**Computed values of change in volume per atom and distance to the site's neighbours for point defects in crystals that contain aluminium**

The table below lists the change in volume per atom and distance to the site's neighbours of 8 point defects in crystals that contain aluminium, calculated with MACE-MPA-0 in MACE.

```
crystal      crystal structure                      defect  change in volume (%)  mean distance to neighbours (Å)
Al3NO3                    R-3m   C-doped, cell of 28 atoms                   1.1                            1.901
AlBN2                      R3m  Zn-doped, cell of 28 atoms                   1.3                            1.927
Al2GaN3                     R3  Fe-doped, cell of 48 atoms                   0.1                            1.996
Al2InAsP2                 P3m1   O-doped, cell of 24 atoms                  -3.6                            2.259
Al4AsN3                  P-43m  Si-doped, cell of 32 atoms                   5.1                            2.505
AlGa2P3                   C222  Cd-doped, cell of 24 atoms                   2.3                            2.542
AlGa3As2P2                Pmm2                    8.33% Cd                   1.7                            2.583
Al6Ni3PtRu2             P4/mmm                    8.33% Ge                   0.6                            2.794
```

No clear relation between the distance to the site's neighbours and the change in volume per atom is apparent in this table. Al6Ni3PtRu2 with 8.33% Ge shows the largest distance to the site's neighbours, 2.794 Å, whereas C-doped Al3NO3 shows the smallest, 1.901 Å.